Here we turn to 6 nitrogen interstitials in crystals that contain nitrogen, whose defect formation energy and gap between filled and empty levels were calculated with LDA. All calculations were made in Quantum ESPRESSO, and the table below sets out the results.

```json
[
  {"crystal": "ZrGe5N8", "crystal structure": "R-3m", "defect": "N interstitial, cell of 29 atoms", "defect formation energy (eV)": 2.2, "gap between filled and empty levels (eV)": 0.0},
  {"crystal": "TaNb3N4", "crystal structure": "Pmm2", "defect": "N interstitial, cell of 33 atoms", "defect formation energy (eV)": 4.0, "gap between filled and empty levels (eV)": 0.0},
  {"crystal": "GaN", "crystal structure": "zinc blende", "defect": "N interstitial, cell of 33 atoms", "defect formation energy (eV)": 4.6, "gap between filled and empty levels (eV)": 0.0},
  {"crystal": "Sc2InN3", "crystal structure": "P-3m1", "defect": "N interstitial, +3% biaxial strain in the (0001) plane, cell of 25 atoms", "defect formation energy (eV)": 2.5, "gap between filled and empty levels (eV)": 0.1},
  {"crystal": "Ge3N4", "crystal structure": "P6_3/m", "defect": "N interstitial, cell of 29 atoms", "defect formation energy (eV)": 5.0, "gap between filled and empty levels (eV)": 0.2},
  {"crystal": "Al2GaInN4", "crystal structure": "P-42m", "defect": "N interstitial, cell of 33 atoms", "defect formation energy (eV)": 3.6, "gap between filled and empty levels (eV)": 0.4}
]
```

The gap between filled and empty levels and the defect formation energy do not appear to be related in any clear way for these crystals. The highest defect formation energy in the table belongs to the N interstitial in Ge3N4 (5.0 eV), the lowest to the N interstitial in ZrGe5N8 (2.2 eV).

The defect energies assume neutral defects, with atoms exchanged with the pure elements.